The volume per atom and density shown for the following 9 crystals that contain hafnium were obtained by calculation, with PBE+U as the method and SIESTA 5.4.2 as the code. The mean atomic mass in the table follows from the chemical formula alone.

| crystal | structure | volume per atom (Å³) | density (g/cm³) | mean atomic mass (u) |
|---|---|---|---|---|
| BaHf2PbO6 | Pmm2 | 14.786 | 8.956 | 79.8 |
| HfTi2Pb3O9 | Cmm2 | 13.590 | 8.470 | 69.3 |
| ZrHf2TiO8 | P-42m | 11.073 | 7.799 | 52.0 |
| Hf2SiSnO8 | I-4m2 | 12.326 | 7.092 | 52.6 |
| Ba2HfTiO6 | P4mm | 14.157 | 7.003 | 59.7 |
| HfGeO3 | Amm2 | 14.251 | 6.971 | 59.8 |
| BaSrHfTiO6 | Pmmm | 13.686 | 6.640 | 54.7 |
| HfTiO4 | I-4m2 | 13.217 | 6.080 | 48.4 |
| HfTi3O8 | Imm2 | 11.421 | 5.453 | 37.5 |

The largest volume per atom in the table belongs to BaHf2PbO6, at 14.786 Å³, and the smallest to ZrHf2TiO8, at 11.073 Å³. In most cases, a crystal whose volume per atom is larger also has a higher mean atomic mass. The trend does not hold for Ba2HfTiO6 and HfTi2Pb3O9. Although Ba2HfTiO6 has a larger volume per atom (14.157 Å³ versus 13.590 Å³), its mean atomic mass is lower, at 59.7 u compared with 69.3 u. Of the crystals listed, 3 contain barium. Their mean volume per atom is 14.210 Å³, compared with 12.646 Å³ for the others.